Calculated mean nearest-neighbour distance, minimum direct gap and density for crystals with the antifluorite structure

What you see in the table are the mean nearest-neighbour distance, minimum direct gap and density of 6 crystals with the antifluorite structure, calculated with PBEsol+D3 using SIESTA 5.4.2.

```
crystal  mean nearest-neighbour distance (Å)  minimum direct gap (eV)  density (g/cm³)
Li2S                                   2.436                      4.4            1.714
K2Te                                   3.478                      2.4            2.637
Li2Se                                  2.552                      3.5            3.014
Na2Te                                  3.104                      2.2            3.129
Rb2Te                                  3.618                      2.3            3.399
Li2Te                                  2.771                      3.3            3.587
```

As a rough pattern, crystals with a larger minimum direct gap tend to have a smaller mean nearest-neighbour distance, though not every pair follows it. Not every pair fits. For K2Te the minimum direct gap is 2.4 eV and for Na2Te it is 2.2 eV, so K2Te is ahead there. Its mean nearest-neighbour distance, however, is larger: 3.478 Å for K2Te, 3.104 Å for Na2Te.

The mean nearest-neighbour distance spans from 2.436 Å for Li2S up to 3.618 Å for Rb2Te. Going down a group gives a clean trend here: Li2S 2.436 Å, Li2Se 2.552 Å, Li2Te 2.771 Å. The mean nearest-neighbour distance goes up each time.